Computed volume per atom and formation energy in a set of crystals of space group C2/m that contain indium

Listed here are 11 crystals of space group C2/m that contain indium together with their volume per atom and formation energy. The values were computed with PBE in GPAW. The mean atomic mass requires no calculation of the kind described here. It is fixed by the formula.

| crystal | mean atomic mass (u) | volume per atom (Å³) | formation energy (eV/atom) |
|---|---|---|---|
| Sr2TaInO6 | 57 | 13.8 | -2.66 |
| In2Ge2O7 | 44 | 13.5 | -1.59 |
| Sc2InN3 | 41 | 11.9 | -1.13 |
| Al3InN4 | 31 | 9.7 | -0.66 |
| InCu7O4 | 52 | 14.9 | -0.39 |
| NaIn | 69 | 27.7 | -0.09 |
| InBP2 | 47 | 17.2 | 0.00 |
| In3Pb2 | 152 | 29.1 | 0.00 |
| In3Sn2 | 116 | 27.4 | 0.03 |
| MgAl10In | 34 | 17.8 | 0.05 |
| In2Ag3Bi2 | 139 | 24.6 | 0.08 |

Of all entries, In3Pb2 has the largest volume per atom (29.1 Å³) and Al3InN4 the smallest (9.7 Å³). As a tendency, the crystals whose volume per atom is larger also show a higher mean atomic mass. An exception is found in MgAl10In and Sr2TaInO6: the volume per atom of MgAl10In is larger (17.8 Å³ against 13.8 Å³), but its mean atomic mass of 34 u is lower than the 57 u of Sr2TaInO6. The 3 crystals that contain oxygen have a mean volume per atom of 14.1 Å³. The others have a mean of 20.7 Å³. It is known that PBE slightly overestimates volumes, so the densities obtained are slightly underestimated.